**Table of density of states near the Fermi level and mean nearest-neighbour distance for crystals of three elements**

Calculated density of states near the Fermi level and mean nearest-neighbour distance for 19 crystals of three elements. Method: PBEsol. Code: VASP.

\begin{tabular}{lrr}
\hline
crystal & DOS within 0.2 eV of the Fermi level (states/eV per atom) & mean nearest-neighbour distance (Å) \\
\hline
WMoC (I4\_1md) & 0.40 & 2.0657 \\
LiNi2Si (Heusler) & 0.57 & 2.3733 \\
CoNiMo2 (P3m1) & 0.98 & 2.5027 \\
LuPtBi (half-Heusler) & 0.07 & 2.8447 \\
NiMoP2 (P-3m1) & 0.27 & 2.3114 \\
DyGa5Co (P4/mmm) & 0.96 & 2.5784 \\
ErYCu2 (Heusler) & 1.60 & 2.9559 \\
Ta6InSn (Pm-3) & 1.36 & 2.7060 \\
ScZn2Ge (P4/mmm) & 0.28 & 2.7700 \\
Ni2RuSi6 (I4/mmm) & 0.28 & 2.3477 \\
Nb2CN (Pmmn) & 0.41 & 2.1824 \\
AlGaMo6 (Pm-3) & 0.44 & 2.5312 \\
CoNiRu2 (Cm) & 1.30 & 2.5154 \\
ThBiSe (P4/nmm) & 0.49 & 2.9941 \\
TaSO (Cmmm) & 0.49 & 2.1718 \\
ZrAl6W (C2/m) & 0.28 & 2.6988 \\
ZrNiH2 (Cmmm) & 0.45 & 1.9478 \\
LaTiGe (P4/nmm) & 1.26 & 2.8197 \\
Zr5CN4 (C2/m) & 0.30 & 2.2716 \\
\hline
\end{tabular}

No clear link between density of states near the Fermi level and mean nearest-neighbour distance in this table. The mean nearest-neighbour distance of ThBiSe is the largest here, 2.9941 Å. That of ZrNiH2 is the smallest, 1.9478 Å.